# Comparison of elastic constant C13 and longitudinal speed of sound across crystals that contain nickel

This table collects the elastic constant C13 and longitudinal speed of sound of 11 crystals that contain nickel. The values come from PET-OMat-S calculations carried out in UPET.

| crystal | C13 (GPa) | longitudinal speed of sound (km/s) |
|---|---|---|
| ZnNiSb2 (P-3m1) | 50.91 | 3.825 |
| NiAs2O6 (P-31m) | 59.61 | 6.705 |
| Ni3Pb2 (R-3m) | 59.66 | 3.513 |
| GdCo3Ni2 (P6/mmm) | 83.29 | 4.829 |
| Ni3CuAg2 (P3m1) | 89.80 | 4.606 |
| Al3CoNiIr (P3m1) | 99.68 | 5.390 |
| TiGaNiRu (P4mm) | 116.18 | 5.760 |
| MnCo2Ni4Pd (P-4m2) | 122.77 | 5.353 |
| InNi2Cu (I4/mmm) | 124.31 | 4.862 |
| Nb2Co3Ni (P6_3/mmc) | 125.18 | 5.706 |
| NiPtIr2 (P3m1) | 179.29 | 4.552 |

Of all entries, NiPtIr2 has the highest elastic constant C13, at 179.29 GPa. ZnNiSb2 has the lowest, at 50.91 GPa. Within this set, the elastic constant C13 does not follow the longitudinal speed of sound in any recognizable way. Ni3CuAg2 and NiPtIr2 are close in longitudinal speed of sound, at 4.606 km/s and 4.552 km/s, yet well apart in elastic constant C13, at 89.80 GPa and 179.29 GPa.